Calculated minimum direct gaps for crystals that contain lead

I ran HSE06 calculations in VASP for 11 crystals that contain lead, and the table gives the resulting minimum direct gaps. The geometries came from an earlier relaxation with PBEsol. The mean atomic mass did not need a calculation and simply followed from the chemical formula.

\begin{tabular}{lrrr}
\hline
crystal & structure & mean atomic mass (u) & minimum direct gap (eV) \\
\hline
CsPbBr3 & cubic perovskite & 115.96 & 2.27 \\
Ta2Sn2Pb4O13 & Imm2 & 77.91 & 3.00 \\
Cs2CdPbF6 & Fm-3m & 69.94 & 5.93 \\
SnPb2TeSe2 & Imm2 & 136.44 & 0.32 \\
Pb4SeS3 & R-3m & 125.49 & 0.74 \\
PbCl2 & fluorite & 92.70 & 5.22 \\
CdPbS2 & Pmn2\_1 & 95.93 & 2.16 \\
Pb2OF5 & C2/m & 65.67 & 2.59 \\
TiPbTeO2 & P4mm & 82.93 & 1.18 \\
Pb7TeSe6 & C2/m & 146.56 & 0.76 \\
Cd3Pb5O8 & Imm2 & 93.83 & 2.37 \\
\hline
\end{tabular}

The minimum direct gap ranged from 0.32 eV for SnPb2TeSe2 up to 5.93 eV for Cs2CdPbF6. There was a general tendency for a higher mean atomic mass to go with a smaller minimum direct gap. CsPbBr3 and TiPbTeO2 did not fit this. The mean atomic mass of CsPbBr3 was higher (115.96 u against 82.93 u), but its minimum direct gap was larger, 2.27 eV against 1.18 eV. PbCl2 and Pb2OF5 broke the trend as well: PbCl2 had the higher mean atomic mass (92.70 u against 65.67 u), yet its minimum direct gap was larger than that of Pb2OF5 (5.22 eV against 2.59 eV). PbCl2 and Cd3Pb5O8 had nearly the same mean atomic mass (92.70 u and 93.83 u) but clearly different minimum direct gap: 5.22 eV against 2.37 eV. Taking only the 3 crystals that contain selenium, I got a mean minimum direct gap of 0.61 eV. The others gave a mean of 3.09 eV.